# Summary of computed surface energy and work function for films with (10-10) faces

For 19 films with (10-10) faces, the surface energy and work function were calculated with PBE using GPAW. The results are given in the table below.

| crystal | crystal structure | film | surface energy (J/m²) | work function (eV) |
|---|---|---|---|---|
| LiAg(10-10) | NiAs type | 7.6 Å | 0.651 | 3.40 |
| Lu(10-10) | hcp | 9.1 Å | 1.085 | 3.45 |
| Nb2SiN3(10-10) | P-3m1 | 5.0 Å | 1.687 | 3.98 |
| NaNbS2(10-10) | P6_3/mmc | 8.9 Å | 1.171 | 3.99 |
| Al(10-10) | hcp | 12.3 Å | 0.802 | 4.02 |
| HfTa2O6(10-10) | P-3m1 | 9.4 Å | 0.696 | 4.11 |
| CuSn(10-10) | NiAs type | 14.6 Å | 0.742 | 4.25 |
| WSiC2(10-10) | P6_3mc | 8.1 Å | 1.563 | 4.35 |
| WAs(10-10) | wurtzite | 7.9 Å | -0.119 | 4.41 |
| AlAg(10-10) | P-3m1 | 5.1 Å | 0.640 | 4.42 |
| InAlN2(10-10) | R-3m | 4.5 Å | 1.738 | 4.53 |
| W2MoN3(10-10) | P-62m | 12.9 Å | 1.961 | 4.55 |
| WMoC2(10-10) | P-3m1 | 5.1 Å | 2.445 | 4.59 |
| WC(10-10) | NiAs type | 12.6 Å | 2.504 | 4.62 |
| MnFeTe2(10-10) | P-3m1 | 14.4 Å | 0.552 | 4.64 |
| NiRu(10-10) | R-3m | 5.3 Å | 2.495 | 4.73 |
| Ru(10-10) | hcp | 11.8 Å | 2.942 | 4.78 |
| InP(10-10) | NiAs type | 13.4 Å | 0.613 | 5.19 |
| Pt(10-10) | hcp | 12.0 Å | 1.060 | 5.55 |

The work function ranged from 3.40 eV for LiAg(10-10) to 5.55 eV for Pt(10-10). A comparison of the surface energy with the work function revealed no systematic connection for these crystals. For LiAg(10-10) and AlAg(10-10), the surface energy was almost equal, 0.651 J/m² versus 0.640 J/m², while the work function was 3.40 eV for LiAg(10-10) and 4.42 eV for AlAg(10-10).